Band gap and mean nearest-neighbour distance across a set of crystals that contain sulfur

VASP was used with TPSS to calculate band gap and mean nearest-neighbour distance. The calculations cover 14 crystals that contain sulfur. The table below gives the results. The column for mean atomic mass does not come from the calculations. It is derived from the formula of each crystal.

\begin{tabular}{lrrrr}
\hline
crystal & structure & mean atomic mass (u) & band gap (eV) & mean nearest-neighbour distance (Å) \\
\hline
W2MoS9 & Cmmm & 62.68 & 0.00 & 2.3399 \\
ScS & rock salt & 38.51 & 0.00 & 2.6056 \\
Sn5SeS4 & Immm & 80.08 & 0.00 & 2.9085 \\
Ga2In6Te7S & Amm2 & 109.60 & 0.00 & 2.8535 \\
GeS & rock salt & 52.34 & 0.00 & 2.7154 \\
Sc2GaInS6 & P-6m2 & 46.68 & 0.32 & 2.5105 \\
Pb2SeS & R-3m & 131.36 & 0.43 & 3.0171 \\
Mg4Ta2S9 & P-3c1 & 49.84 & 1.16 & 2.4448 \\
MgHgS2 & P-4m2 & 72.25 & 1.22 & 2.4992 \\
Ga2S3 & Cc & 47.13 & 1.99 & 2.2602 \\
TiSO5 & Pnma & 22.85 & 2.17 & 1.5704 \\
Li3NbS4 & P-43m & 30.25 & 2.90 & 2.3902 \\
ZnSO4 & I-4 & 26.91 & 4.86 & 1.5676 \\
MgSO4 & I-4 & 20.06 & 5.96 & 1.5577 \\
\hline
\end{tabular}

The largest mean nearest-neighbour distance in the table is that of Pb2SeS, 3.0171 Å. The smallest is that of MgSO4, 1.5577 Å. As a rule, the mean nearest-neighbour distance is larger in crystals whose mean atomic mass is higher. The tendency does not hold for every pair. For W2MoS9, the mean atomic mass is higher than for ScS (62.68 u and 38.51 u), but the mean nearest-neighbour distance is smaller (2.3399 Å and 2.6056 Å).